## Computed gap between filled and empty levels and maximum atomic spin moment across point defects in crystals that contain caesium

The table lists the gap between filled and empty levels and maximum atomic spin moment of 10 point defects in crystals that contain caesium, calculated with r2SCAN in the unnamed code.

```
crystal   crystal structure                                                                   defect  gap between filled and empty levels (eV)  max. spin moment of an atom (μB)
Cs2MnTe2               C2/c                                               Rb-doped, cell of 30 atoms                                      2.57                             4.352
CsIO3                   R3m                                         I interstitial, cell of 36 atoms                                      1.30                             0.352
CsHgF3               P4/mmm  H interstitial, +2% biaxial strain in the (001) plane, cell of 31 atoms                                      1.08                             0.711
Cs2YAgF6              Fm-3m                                               Cd-doped, cell of 40 atoms                                      0.31                             0.226
CsCuC2             P4_2/mmc                                                P-doped, cell of 32 atoms                                      0.23                             0.261
CsCrS2                 R-3m                                               Sb-doped, cell of 28 atoms                                      0.20                             2.898
Cs2SnCl6              Fm-3m                                               Sc-doped, cell of 36 atoms                                      0.00                             0.108
CsVBr3             P6_3/mmc                                             Cs vacancy, cell of 29 atoms                                      0.00                             2.442
Cs2PtI6               Fm-3m                                                                 16.7% Te                                      0.00                             0.365
CsAuBr3              I4/mmm                                               Se-doped, cell of 30 atoms                                      0.00                             0.397
```

The maximum atomic spin moment does not follow the gap between filled and empty levels in any clear way here.